Crystals of space group R3m: density and mean nearest-neighbour distance

Calculated with rVV10 in the unnamed code, the density and mean nearest-neighbour distance of 10 crystals of space group R3m are summarized in the following table. Mean atomic masses were taken from the formulas and are not results of the calculations.

| crystal | mean atomic mass (u) | density (g/cm³) | mean nearest-neighbour distance (Å) |
|---|---|---|---|
| Si2C3 | 18.44 | 3.0 | 1.75 |
| Si2GeC2 | 30.56 | 3.7 | 1.91 |
| SiPbP2 | 74.31 | 4.6 | 2.37 |
| AlGaSbAs | 73.35 | 4.5 | 2.55 |
| TaSe2 | 112.96 | 8.2 | 2.63 |
| Ge2BiSbS5 | 70.70 | 4.8 | 2.67 |
| ZrSe2 | 83.06 | 5.3 | 2.74 |
| LuSnPBr | 101.14 | 6.0 | 2.81 |
| SnBiSbSe4 | 109.33 | 6.3 | 2.95 |
| Bi2Se3 | 130.97 | 7.2 | 2.95 |

A higher density is, for most entries, accompanied by a larger mean nearest-neighbour distance. For TaSe2 and LuSnPBr, the trend does not hold: the density is 8.2 g/cm³ for TaSe2 and 6.0 g/cm³ for LuSnPBr, whereas the mean nearest-neighbour distance is 2.63 Å and 2.81 Å, respectively, so the mean nearest-neighbour distance of TaSe2 is smaller.